### Computed formation energy, mean nearest-neighbour distance and density for crystals of space group Immm

Below are 13 crystals of space group Immm with their formation energy, mean nearest-neighbour distance and density, each calculated with MACE-MPA-0 using MACE 0.3.16.

```
crystal    formation energy (eV/atom)  mean nearest-neighbour distance (Å)  density (g/cm³)
Cu2Rh                            0.07                               2.6078              9.9
Co2Rh                            0.06                               2.5530              9.9
Co2Ni2Rh                         0.04                               2.4657              9.5
Au2Pd3                          -0.07                               2.8414             14.3
CoNi2Si6                        -0.42                               2.3255              4.8
Mg3Zn2Se5                       -0.91                               2.6990              4.9
ZrHf2S6                         -1.27                               2.6911              5.8
Sr2CuSO2                        -1.76                               2.2031              4.6
Hf2SN2                          -1.79                               2.2227              8.2
YSc2N3                          -1.84                               2.2819              4.8
Sc3SN2                          -1.84                               2.2436              4.1
HfGeSn2O8                       -2.23                               1.9906              7.2
Ca2MgO3                         -2.92                               2.2640              3.3
```

Au2Pd3 shows the largest mean nearest-neighbour distance in the table, at 2.8414 Å, while HfGeSn2O8 shows the smallest mean nearest-neighbour distance, at 1.9906 Å. The mean nearest-neighbour distance and the formation energy mostly rise together: a larger mean nearest-neighbour distance usually comes with a higher formation energy. Au2Pd3 runs against this trend. Its mean nearest-neighbour distance is larger than that of Cu2Rh (2.8414 Å against 2.6078 Å), yet its formation energy is lower (-0.07 eV/atom against 0.07 eV/atom).